The following table gives calculated values for 9 crystals of two elements: the mean nearest-neighbour distance and bulk modulus, obtained with MS2 in VASP. The mean atomic mass in the table is fixed by the formula of each crystal, so no calculation is needed for it.

| crystal | mean atomic mass (u) | mean nearest-neighbour distance (Å) | bulk modulus (GPa) |
|---|---|---|---|
| ScAl (CsCl type) | 36 | 2.9030 | 81 |
| PbSe (rock salt) | 143 | 3.0684 | 54 |
| GaN (rock salt) | 42 | 2.1028 | 246 |
| RbI (CsCl type) | 106 | 3.8388 | 13 |
| HfC (rock salt) | 95 | 2.3062 | 257 |
| InN (rock salt) | 64 | 2.3204 | 167 |
| TaN (rock salt) | 97 | 2.1926 | 360 |
| AlPt (CsCl type) | 111 | 2.6465 | 199 |
| ScN (rock salt) | 29 | 2.2495 | 220 |

No crystal in the table has a mean nearest-neighbour distance above that of RbI, which is 3.8388 Å, and none has one below that of GaN, which is 2.1028 Å. There is a general trend in the table. When the mean nearest-neighbour distance is larger, the bulk modulus is in most cases lower. The trend does not hold for HfC and GaN. Although HfC has the larger mean nearest-neighbour distance, 2.3062 Å compared with 2.1028 Å, its bulk modulus of 257 GPa is higher than that of GaN, 246 GPa.